The following table contains calculated outward shift of the neighbours, maximum shift of a host atom and maximum gap near the Fermi level for 6 molybdenum vacancies. The calculations were done with r2SCAN in VASP.

| crystal | crystal structure | defect | mean outward shift of neighbours (Å) | max. shift of a host atom (Å) | max. gap near the Fermi level (eV) |
|---|---|---|---|---|---|
| WMoO6 | P4/n | Mo vacancy, cell of 31 atoms | 0.03 | 0.2 | 0.47 |
| MoS2 | – | Mo vacancy, sheet, cell of 35 atoms | 0.09 | 0.1 | 0.56 |
| W2MoS6 | – | Mo vacancy, sheet, cell of 35 atoms | 0.07 | 0.1 | 0.61 |
| MoPO5 | P4/n | Mo vacancy, cell of 27 atoms | -0.08 | 0.2 | 1.26 |
| Ba2ZnMoO6 | Fm-3m | Mo vacancy, cell of 39 atoms | 0.27 | 0.3 | 2.11 |
| K2MoO4 | spinel | Mo vacancy, cell of 27 atoms | -0.48 | 0.5 | 2.39 |

As a rule, though with some exceptions, I find a larger maximum gap near the Fermi level for crystals whose maximum shift of a host atom is larger. This does not hold for the Mo vacancy in WMoO6 and the Mo vacancy in W2MoS6. Although the maximum shift of a host atom of the Mo vacancy in WMoO6 is larger (0.2 Å compared with 0.1 Å), its maximum gap near the Fermi level of 0.47 eV is smaller than the 0.61 eV of the Mo vacancy in W2MoS6. The Mo vacancy in K2MoO4 has the largest maximum gap near the Fermi level in the table, at 2.39 eV, while the smallest maximum gap near the Fermi level, 0.47 eV, belongs to the Mo vacancy in WMoO6.